### Table of elastic constant C12, maximum zone-centre phonon frequency without LO shift, elastic constant C11 and density for crystals that contain antimony

Listed here are 12 crystals that contain antimony with their elastic constant C12, maximum zone-centre phonon frequency without LO shift, elastic constant C11 and density. These are calculated values, obtained with PBEsol in SIESTA, not measurements.

| crystal | structure | C12 (GPa) | max. phonon at Γ, no LO shift (cm⁻¹) | C11 (GPa) | density (g/cm³) |
|---|---|---|---|---|---|
| Li2TaSbO6 | R3 | 47.5 | 824 | 247.37 | 6.471 |
| PbSb2O6 | P-31m | 118.0 | 624 | 222.28 | 6.745 |
| AlGa2SbP2 | P3m1 | 46.7 | 402 | 125.40 | 4.175 |
| Al2SbAs | P-4m2 | 24.8 | 359 | 112.82 | 3.951 |
| Al2SbAs | R3m | 37.9 | 359 | 110.56 | 3.963 |
| Ba2TiSbS6 | P-3m1 | 34.8 | 353 | 98.86 | 4.428 |
| AlSb | wurtzite | 37.3 | 322 | 96.15 | 4.172 |
| TlSbPBr | R3m | 20.0 | 282 | 63.40 | 6.483 |
| CaMg2Sb2 | P-3m1 | 29.4 | 256 | 84.39 | 3.949 |
| RbLi2Sb | Heusler | 9.1 | 248 | 59.80 | 3.692 |
| CsLi2Sb | Heusler | 4.3 | 208 | 60.46 | 4.070 |
| InSb | zinc blende | 34.8 | 180 | 62.76 | 5.586 |

Broadly, the maximum zone-centre phonon frequency without LO shift follows the elastic constant C11: a higher elastic constant C11 mostly goes with a higher maximum zone-centre phonon frequency without LO shift. InSb and RbLi2Sb show an exception. The elastic constant C11 is higher for InSb (62.76 GPa, against 59.80 GPa for RbLi2Sb), yet the maximum zone-centre phonon frequency without LO shift of InSb is lower: 180 cm⁻¹ against 248 cm⁻¹. The highest maximum zone-centre phonon frequency without LO shift in the table belongs to Li2TaSbO6 (824 cm⁻¹). The lowest maximum zone-centre phonon frequency without LO shift belongs to InSb (180 cm⁻¹).